The table lists the elastic constant C13 and density of 8 crystals that contain lithium, as calculated with AM05 in SIESTA 5.4.2.

| crystal | C13 (GPa) | density (g/cm³) |
|---|---|---|
| Li2TaSbO6 (R-3) | 102.57 | 6.36 |
| NaLiHgTe2 (P-4m2) | 26.88 | 5.36 |
| LiBiF6 (R-3) | 25.30 | 5.23 |
| LiNbO3 (R3c) | 62.63 | 4.59 |
| LiInSe (P4/mmm) | -2.63 | 4.35 |
| LiBiCl6 (R-3) | 15.11 | 3.63 |
| Li2GeN2 (I4/mmm) | 32.72 | 2.52 |
| Li2SiN2 (I4/mmm) | 36.57 | 1.62 |

For these crystals, the elastic constant C13 shows no clear dependence on the density. Among the crystals listed, the elastic constant C13 is highest for Li2TaSbO6 at 102.57 GPa and lowest for LiInSe at -2.63 GPa.